Maximum shift of a host atom, gap between filled and empty levels and defect formation energy: results for point defects in crystals that contain arsenic

For 8 point defects in crystals that contain arsenic, maximum shift of a host atom, gap between filled and empty levels and defect formation energy were calculated with PBEsol using GPAW. The results are listed below.

| crystal | crystal structure | defect | max. shift of a host atom (Å) | gap between filled and empty levels (eV) | defect formation energy (eV) |
|---|---|---|---|---|---|
| GaAl3As4 | R3m | Al vacancy (site 3 of 3), −2% biaxial strain in the (0001) plane, cell of 31 atoms | 0.28 | 0.0 | 3.57 |
| GaInAs2 | Pm | Ga interstitial, cell of 33 atoms | 0.18 | 0.0 | 1.49 |
| GaAs | I-4m2 | Ga interstitial, −3% biaxial strain in the (001) plane, cell of 33 atoms | 0.19 | 0.0 | 3.47 |
| Al2GaAs3 | Cc | Al-on-Ga antisite, cell of 36 atoms | 0.01 | 1.4 | -0.26 |
| GaAlAs2 | Cm | Al-on-Ga antisite (site 1 of 2), cell of 32 atoms | 0.01 | 1.0 | -0.26 |
| Al2AsP | R3m | P-on-As antisite, +4.5% biaxial strain in the (0001) plane, cell of 28 atoms | 0.07 | 1.1 | -0.17 |
| Al5GaAs6 | Pmm2 | As-on-Al antisite (site 3 of 3), cell of 24 atoms | 0.13 | 0.1 | 2.19 |
| Ga3AlAs4 | R3m | Ga interstitial, cell of 33 atoms | 0.27 | 0.0 | 2.47 |

Crystals with a larger maximum shift of a host atom mostly have a smaller gap between filled and empty levels. The P-on-As antisite in Al2AsP and the Al-on-Ga antisite in GaAlAs2 do not fit this pattern. Maximum shift of a host atom is larger for the P-on-As antisite in Al2AsP (0.07 Å against 0.01 Å), while its gap between filled and empty levels is larger (1.1 eV against 1.0 eV).